### Crystals of space group R-3, calculated volume per atom, elastic constant C44 and elastic constant C12

Set: 10 crystals of space group R-3. Quantities: volume per atom, elastic constant C44 and elastic constant C12. Source: MACE-MPA-0 calculations in MACE.

<table>
<tr><th>crystal</th><th>volume per atom (Å³)</th><th>C44 (GPa)</th><th>C12 (GPa)</th></tr>
<tr><td>NiMo6Se8</td><td>20.28</td><td>25.6</td><td>16.7</td></tr>
<tr><td>MgGeSe3</td><td>23.31</td><td>9.8</td><td>52.2</td></tr>
<tr><td>La2CoNiTe6</td><td>26.46</td><td>17.3</td><td>60.4</td></tr>
<tr><td>SnPbB2O6</td><td>12.55</td><td>39.5</td><td>79.2</td></tr>
<tr><td>Na2NbOsO6</td><td>11.96</td><td>45.2</td><td>89.7</td></tr>
<tr><td>La2SnPbO6</td><td>16.70</td><td>33.3</td><td>93.2</td></tr>
<tr><td>Sr2LaRuO6</td><td>15.12</td><td>30.2</td><td>98.0</td></tr>
<tr><td>TaNbAg2O6</td><td>12.56</td><td>66.9</td><td>100.1</td></tr>
<tr><td>MgTiO3</td><td>10.64</td><td>72.8</td><td>130.2</td></tr>
<tr><td>La2AlRuO6</td><td>11.98</td><td>56.1</td><td>152.2</td></tr>
</table>

In most cases, where the volume per atom is larger, the elastic constant C44 is lower. Compare TaNbAg2O6 and Na2NbOsO6. TaNbAg2O6 has the larger volume per atom, 12.56 Å³ against 11.96 Å³. Its elastic constant C44, 66.9 GPa, is still higher than the 45.2 GPa of Na2NbOsO6. Split the table by whether the crystals contain oxygen. The 7 that do have a mean elastic constant C44 of 49.1 GPa. The others have 17.6 GPa. Not every crystal here is known to be makeable. Some exist only on paper. These calculations do not settle that question.